### Calculated band gaps of crystals that contain indium

Using GPAW 26.7.0 at the MS2 level, we obtain the band gaps of 15 crystals that contain indium, listed in the table. We take the crystal structures as relaxed with r2SCAN and do not relax them again. We compute the mean atomic mass from the formula rather than from the simulations.

\begin{tabular}{lrrr}
\hline
crystal & structure & mean atomic mass (u) & band gap (eV) \\
\hline
Al5InN6 & P4/mmm & 28 & 2.625 \\
Sc2GaInO6 & R3 & 37 & 3.511 \\
Al3GaIn2N6 & P3m1 & 39 & 0.834 \\
Al3InP4 & P-43m & 40 & 2.067 \\
AlInCu2O4 & C2/m & 42 & 0.923 \\
InBC & P-6m2 & 46 & 0.000 \\
Al2In2AsN3 & P3m1 & 50 & 0.000 \\
InB2As3 & P3m1 & 60 & 0.000 \\
AlIn2AsP2 & I-4m2 & 66 & 1.312 \\
AlGa2InAs4 & P-42m & 73 & 0.901 \\
Ga2InSbP2 & Imm2 & 73 & 0.318 \\
InCuAg2 & Pmm2 & 99 & 0.000 \\
In2SbAs & P3m1 & 107 & 0.000 \\
InAg2 & P6\_3/mmc & 110 & 0.000 \\
InAu2 & P6\_3/mmc & 170 & 0.000 \\
\hline
\end{tabular}

In most cases a higher mean atomic mass comes with a smaller band gap. A case that does not fit is the comparison of AlGa2InAs4 (mean atomic mass 73 u, band gap 0.901 eV) with InBC (mean atomic mass 46 u, band gap 0.000 eV), where the higher mean atomic mass is accompanied by a larger band gap. A further exception appears for Ga2InSbP2 and Al2In2AsN3. Although Ga2InSbP2 has the higher mean atomic mass, with 73 u against 50 u for Al2In2AsN3, the calculation gives Ga2InSbP2 a band gap of 0.318 eV, which is larger than the 0.000 eV of Al2In2AsN3.